What you see in the table are the distance to the site's neighbours and maximum atomic spin moment of 21 point defects in crystals that contain selenium, calculated with PBE+D3(BJ) using VASP.

```
crystal,crystal structure,defect,mean distance to neighbours (Å),max. spin moment of an atom (μB)
VMoSe2S2,P-6m2,"W-doped, +2.4% biaxial strain in the (0001) plane, cell of 24 atoms",2.429,0.87
V2TeSeS2,P3m1,12.5% Sc,2.708,1.02
ZrHfSnSe6,P3m1,"As-doped, cell of 36 atoms",2.662,0.17
VW3Se4S4,P-6m2,25% I,2.818,0.60
TaMoTeSe3,P3m1,"V-doped, cell of 24 atoms",2.537,1.18
TiSnSe4,P3m1,"V-doped, cell of 24 atoms",2.557,1.28
WSeS,P-6m2,"Bi-doped, cell of 36 atoms",2.885,0.16
NbMoTe2Se2,P-6m2,11.1% V,2.529,0.99
W4Se3S5,Pm,12.5% In,2.611,0.11
Se5S,C2,"Br-doped, cell of 36 atoms",2.737,0.31
Sn3SeS5,P3m1,"As-doped, cell of 36 atoms",2.730,0.23
VWSe4,P-6m2,"Sc-doped, cell of 24 atoms",2.613,0.89
HfTiSe4,P-3m1,"V-doped, cell of 24 atoms",2.538,1.24
SbSeI,Pnma,"As-doped, cell of 24 atoms",2.738,0.14
TaReW2Se8,Pmm2,"Cr-doped, cell of 24 atoms",2.479,1.01
ScVTe2Se2,P-6m2,"P-doped, cell of 24 atoms",2.361,0.74
SnSeS,P3m1,"N-doped, cell of 24 atoms",2.218,0.38
VSbSe4,P-6m2,25% Cl,2.877,1.02
Al2SeS,P-6m2,12.5% P,2.295,0.16
VMoSeS3,P3m1,"Fe-doped, cell of 24 atoms",2.291,0.00
WMoSe2S2,P-6m2,"Fe-doped, cell of 24 atoms",2.345,1.85
```

Sorting by maximum atomic spin moment tells you little about the distance to the site's neighbours. The two don't follow each other in any obvious way in this set. The maximum atomic spin moment is largest for Fe-doped WMoSe2S2 (1.85 μB) and smallest for Fe-doped VMoSeS3 (0.00 μB).